# Computed density, volume per atom and formation energy, crystals that contain tin

The density, volume per atom and formation energy shown here were calculated for 10 crystals that contain tin with CP2K at the optB88-vdW level.

| crystal | density (g/cm³) | volume per atom (Å³) | formation energy (eV/atom) |
|---|---|---|---|
| SnCl4 (C2/c) | 3.221 | 26.9 | −1.038 |
| ZrSnSe2S2 (P3m1) | 4.743 | 25.2 | −0.990 |
| HfSn3S8 (Cm) | 4.657 | 23.5 | −0.789 |
| HfSn3Se4S4 (Pm) | 5.311 | 25.5 | −0.667 |
| SrSnN2 (P4/nmm) | 5.596 | 17.4 | −0.384 |
| Sn4PbTe5 (I4/mmm) | 6.292 | 34.8 | −0.336 |
| GaAuPd2Sn (P3m1) | 10.176 | 19.5 | −0.219 |
| HgSnS2 (P-6m2) | 5.062 | 31.4 | −0.197 |
| MoSnTe4 (P2/m) | 6.547 | 30.6 | −0.050 |
| Zr4Ge3Sn (P3m1) | 6.441 | 22.6 | −0.030 |

The density ranges from 3.221 g/cm³ for SnCl4 to 10.176 g/cm³ for GaAuPd2Sn. A higher formation energy tends to come with a higher density. Compare HgSnS2 and SrSnN2. With −0.197 eV/atom, the formation energy of HgSnS2 is higher than the −0.384 eV/atom of SrSnN2, yet its density, 5.062 g/cm³, is lower than 5.596 g/cm³.